Volume per atom and density for crystals of space group P4mm that contain boron

The following values are calculated, not measured: volume per atom and density for 8 crystals of space group P4mm that contain boron, obtained with PBE in VASP. Note that the mean atomic mass column comes from the chemical formula, not from the calculations.

```
crystal,volume per atom (Å³),mean atomic mass (u),density (g/cm³)
Si3BTe2,20.72,58.38,4.68
B3I2,19.20,57.25,4.95
Al2BAs2,17.53,42.92,4.07
PbB3Sb,16.92,72.28,7.09
CePt3B,16.48,147.23,14.84
Si4B5F,16.30,18.54,1.89
Si2SnB3,12.67,34.55,4.53
ZrAl3B3N,11.97,27.33,3.79
```

The density ranges from 1.89 g/cm³ for Si4B5F to 14.84 g/cm³ for CePt3B. Crystals with a higher density tend to have a higher mean atomic mass as well, although the trend is not strict.

One departure from the trend: B3I2 has a higher density than Si3BTe2 (4.95 g/cm³ versus 4.68 g/cm³), while its mean atomic mass is lower (57.25 u versus 58.38 u). The lower density of Si3BTe2 follows entirely from the space its atoms occupy. Its volume per atom is 20.72 Å³, against 19.20 Å³ for B3I2, and this more than compensates for the higher mean atomic mass, density being mean atomic mass divided by volume per atom.